# Calculated lattice parameter a, shear modulus, elastic constant C44 and bulk modulus of crystals of space group Im-3m

Listed below are 6 crystals of space group Im-3m with their lattice parameter a, shear modulus, elastic constant C44 and bulk modulus. All values were calculated with MEAM in LAMMPS.

```
crystal    a (Å)  shear modulus (GPa)  C44 (GPa)  bulk modulus (GPa)
Li7Mg     6.9185                  3.2       6.40                 8.3
LiMg7     7.1091                 17.7      31.34                33.9
Mn3Co5    5.6516                 33.0     103.64               182.5
Fe4Co3Ni  5.7045                 68.5     149.63               210.9
Li3Mg5    6.9653                 12.3      18.04                19.6
Mn3Fe5    5.7588                 77.9     110.87               159.9
```

Of all crystals listed, LiMg7 has the largest lattice parameter a, at 7.1091 Å, and Mn3Co5 the smallest, at 5.6516 Å. Where the bulk modulus is higher, the lattice parameter a is mostly smaller. Against this tendency, LiMg7 has a higher bulk modulus than Li7Mg (33.9 GPa against 8.3 GPa) and still a larger lattice parameter a (7.1091 Å against 6.9185 Å). The 3 crystals that contain magnesium have a mean lattice parameter a of 6.9976 Å, and the others one of 5.7050 Å.